## Sheets that contain selenium: minimum direct gap, electron affinity and ionisation energy

We begin with a table of 6 sheets that contain selenium and their minimum direct gap, electron affinity and ionisation energy. The values come from calculations with PW91, carried out in GPAW 26.7.0. These calculations start from structures that had been relaxed with rev-vdW-DF2, not with the method used for the values themselves.

```
crystal	form	minimum direct gap (eV)	electron affinity (eV)	ionisation energy (eV)
PbSe	2 layers	1.063	3.41	4.5
WMoTe3Se	2 layers	1.124	3.59	4.5
GeSe	3 layers	0.936	3.66	4.6
Ge2SeS	3 layers	1.179	3.62	4.7
WSe2	turned 180°, Se over Se	1.639	3.54	5.1
MoSe2	4 layers	1.423	4.13	5.1
```

There is a tendency in the table for the minimum direct gap to be larger where the ionisation energy is higher. GeSe and WMoTe3Se are one example that goes against this tendency. GeSe has the higher ionisation energy (4.6 eV against 4.5 eV), but its minimum direct gap is smaller: 0.936 eV against 1.124 eV.